For 6 point defects in crystals that contain oxygen we calculated the change in volume per atom, maximum gap near the Fermi level, distance to the site's neighbours and maximum atomic spin moment with PBEsol, using the unnamed plane-wave code. The results are collected in the table below.

```
crystal,crystal structure,defect,change in volume (%),max. gap near the Fermi level (eV),mean distance to neighbours (Å),max. spin moment of an atom (μB)
LiNbO3,R3c,"N-doped, cell of 40 atoms",0.5,2.0,2.122,0.563
Ba2LaTaO6,R-3,"Hf-doped, cell of 40 atoms",0.6,3.6,2.073,0.124
Na2MoO4,spinel,"Ta-doped, cell of 56 atoms",0.6,4.3,1.858,0.179
ZrO2,rutile,"N-doped, cell of 24 atoms",0.9,2.6,2.150,0.586
CsAuO,I4/mmm,8.33% F,1.0,0.8,2.669,0.136
ThTi2O6,C2/c,12.5% In,1.7,3.2,2.135,0.140
```

Within this set, the maximum atomic spin moment does not vary with the change in volume per atom in any systematic way. The largest maximum atomic spin moment in the table is that of N-doped ZrO2 (0.586 μB), and the smallest is that of Hf-doped Ba2LaTaO6 (0.124 μB).